Comparison of densities of states near the Fermi level across crystals that contain molybdenum

For 8 crystals that contain molybdenum, the densities of states near the Fermi level were calculated with HSE06, using the unnamed plane-wave code, and the results are collected in the following table. All structures used here had been relaxed beforehand, with r2SCAN. The mean atomic mass is included for reference. It is fixed by the formula and does not come from the calculations.

```
crystal           mean atomic mass (u)  DOS within 0.2 eV of the Fermi level (states/eV per atom)
TiMo2SiC4 (P3m1)                 39.49                                                       0.17
VMo2SiC4 (P3m1)                  39.87                                                       0.25
ZrMo3CN3 (Amm2)                  54.14                                                       0.37
HfMoSi (Ima2)                   100.84                                                       0.38
TaWMo2As4 (Pmm2)                107.05                                                       0.39
V3Mo5 (Im-3m)                    79.07                                                       0.43
Co2WMo (Cmmm)                    99.41                                                       0.47
NbPtMo2 (P4/mmm)                119.97                                                       0.79
```

The highest density of states near the Fermi level in the table is found for NbPtMo2, at 0.79 states/eV per atom, and the lowest density of states near the Fermi level for TiMo2SiC4, at 0.17 states/eV per atom. A tendency can be seen in the table: where the density of states near the Fermi level is higher, the mean atomic mass is usually higher too. Exceptions do occur. For V3Mo5, a density of states near the Fermi level of 0.43 states/eV per atom is found together with a mean atomic mass of 79.07 u, and for HfMoSi, a density of states near the Fermi level of 0.38 states/eV per atom together with a mean atomic mass of 100.84 u. Thus V3Mo5 has the higher density of states near the Fermi level, but its mean atomic mass is lower. For the 3 crystals that contain carbon, the density of states near the Fermi level averages 0.26 states/eV per atom. The remaining crystals average 0.49 states/eV per atom.